Below you will find 11 crystals of four elements. Their formation energy and mean nearest-neighbour distance were calculated with WC, and SIESTA 5.4.2 was the program used. Unlike the other columns, the mean atomic mass comes from the formula alone, not from the calculations.

| crystal | mean atomic mass (u) | formation energy (eV/atom) | mean nearest-neighbour distance (Å) |
|---|---|---|---|
| Ca2LiRuO6 (I4/m) | 28.4 | -2.03 | 1.997 |
| HfTaWN3 (P3m1) | 97.6 | -1.18 | 2.188 |
| Ba2LaAsO6 (Fm-3m) | 58.4 | -2.65 | 2.150 |
| Hf3Nb2SiN6 (P-3m1) | 69.5 | -1.51 | 2.148 |
| SnPbTeS (R3m) | 121.4 | -0.45 | 2.998 |
| Sr2TiSnO6 (Fm-3m) | 43.8 | -2.86 | 2.128 |
| YIn3As2Br6 (Fmmm) | 88.6 | -0.76 | 2.732 |
| Li2LuYF8 (I-4) | 35.8 | -3.87 | 1.965 |
| Ca3Ag3AsP2 (P-62m) | 64.5 | -0.86 | 2.755 |
| Mg3CdSeS3 (R3m) | 45.1 | -1.25 | 2.490 |
| Zn2HgTe2Se (P3m1) | 110.9 | -0.27 | 2.625 |

The largest mean nearest-neighbour distance belongs to SnPbTeS, at 2.998 Å. At the other end sits Li2LuYF8, whose mean nearest-neighbour distance of 1.965 Å is the smallest in the table. As a general pattern, the mean nearest-neighbour distance tends to be larger where the formation energy is higher. Some crystals may not follow it. Exceptions do occur, such as Zn2HgTe2Se compared with Ca3Ag3AsP2. With -0.27 eV/atom against -0.86 eV/atom, Zn2HgTe2Se has the higher formation energy, but its mean nearest-neighbour distance (2.625 Å) is smaller than that of Ca3Ag3AsP2 (2.755 Å).